Listed below are 13 crystals that contain nitrogen with their bulk modulus and elastic constant C33. These are calculated values, obtained with PBEsol in the unnamed code.

```
crystal,bulk modulus (GPa),C33 (GPa)
AlB5N6 (P3m1),331.0,919.3
ZrMoN2 (P4/mmm),306.3,625.2
ZrHfNb2N4 (I-4m2),302.9,677.7
HfTi2NbN4 (P4/mmm),296.0,651.8
Zr2NbCN2 (I4mm),274.4,591.8
TiWN (R3m),273.5,461.6
Nb3CN (R3m),268.9,406.0
Al2GaB3N6 (P3m1),251.2,664.2
ScAlN2 (P4/mmm),226.6,404.6
NbAuN2 (R-3m),215.3,526.0
Al5GaN6 (P3m1),199.1,362.7
Y2ScInN4 (R3m),180.6,340.1
MgGeSbN (P3m1),55.1,97.6
```

At 331.0 GPa, the bulk modulus of AlB5N6 is the highest in the table. That of MgGeSbN, at 55.1 GPa, is the lowest. The elastic constant C33 and the bulk modulus tend to rise together: crystals with a higher elastic constant C33 mostly show a higher bulk modulus. An exception can be seen in Al2GaB3N6, whose elastic constant C33 (664.2 GPa) is higher than that of Zr2NbCN2 (591.8 GPa), while its bulk modulus (251.2 GPa) is lower than that of Zr2NbCN2 (274.4 GPa).